The table lists the electron affinity, ionisation energy, surface energy and band gap of 7 films that contain tellurium. I calculated all values with r2SCAN in GPAW.

| crystal | crystal structure | film | electron affinity (eV) | ionisation energy (eV) | surface energy (J/m²) | band gap (eV) |
|---|---|---|---|---|---|---|
| MgCdTe2(11-20) | R3m | 9.2 Å | 3.471 | 5.855 | 0.32 | 2.4 |
| Zn3TeSeS(100) | Imm2 | 6.1 Å | 3.530 | 5.500 | 0.41 | 2.0 |
| ZnCd2Te2Se(010) | Imm2 | 4.4 Å | 3.579 | 5.457 | 0.26 | 1.9 |
| Pb2TeS(11-20) | R-3m | 4.4 Å | 3.215 | 4.972 | 0.20 | 1.8 |
| MgCdHgTe3(010) | Imm2 | 9.2 Å | 3.855 | 5.558 | 0.27 | 1.7 |
| Zn2HgTe3(11-20) | P3m1 | 8.8 Å | 3.718 | 5.371 | 0.22 | 1.7 |
| Sn2TeSe(11-20) | R-3m | 4.3 Å | 3.649 | 4.894 | 0.15 | 1.2 |

Where the surface energy is higher, the band gap is mostly larger too. The tendency does not hold for MgCdHgTe3(010) and Pb2TeS(11-20). With 0.27 J/m² against 0.20 J/m², MgCdHgTe3(010) has the higher surface energy, but its band gap, 1.7 eV, is smaller than that of Pb2TeS(11-20), 1.8 eV. The band gap is largest for MgCdTe2(11-20) (2.4 eV) and smallest for Sn2TeSe(11-20) (1.2 eV).